**Films with (100) faces: surface energy and density of states near the Fermi level**

Here are surface energy and density of states near the Fermi level for 14 films with (100) faces. All values come from LDA calculations run in SIESTA.

```
crystal	crystal structure	film	surface energy (J/m²)	DOS within 0.2 eV of the Fermi level (states/eV per atom)
Ag3Sn(100)	Pmmn	4.8 Å	1.066	0.5
Sc2Ni2Sn(100)	P4/mbm	3.5 Å	1.938	0.7
Al8Co3(100)	C2/m	4.0 Å	1.885	1.0
TiGaSb(100)	Fdd2	3.9 Å	1.351	0.6
IrRuO4(100)	P-42_1m	4.5 Å	2.481	0.9
InSb(100)	I-4m2	14.5 Å	0.593	0.5
FeCoNi(100)	C2/m	11.9 Å	2.828	1.4
Ir5Ru(100)	C2/m	8.8 Å	3.190	0.8
InAu3(100)	Pmmn	7.0 Å	1.185	0.4
BaNiAgP2(100)	I-4m2	6.2 Å	0.921	0.6
NiAs2(100)	Pnnm	9.5 Å	1.728	0.3
TiAl3(100)	I4/mmm	3.8 Å	2.126	1.1
FeNi(100)	Pmmn	6.3 Å	3.350	1.1
BaNiS2(100)	P4/nmm	10.8 Å	0.914	0.5
```

- The surface energy runs from 0.593 J/m² for InSb(100) up to 3.350 J/m² for FeNi(100).
- On the whole, crystals with a higher density of states near the Fermi level also have a higher surface energy, though not every pair follows this.
- Not every pair follows it. For BaNiAgP2(100) the density of states near the Fermi level is 0.6 states/eV per atom and for NiAs2(100) it is 0.3 states/eV per atom, but the surface energy of BaNiAgP2(100) (0.921 J/m²) is lower than that of NiAs2(100) (1.728 J/m²).
- Likewise for TiAl3(100) and Ir5Ru(100): with 1.1 states/eV per atom against 0.8 states/eV per atom, TiAl3(100) has the higher density of states near the Fermi level, yet TiAl3(100) is the one whose surface energy is lower (2.126 J/m² vs. 3.190 J/m²).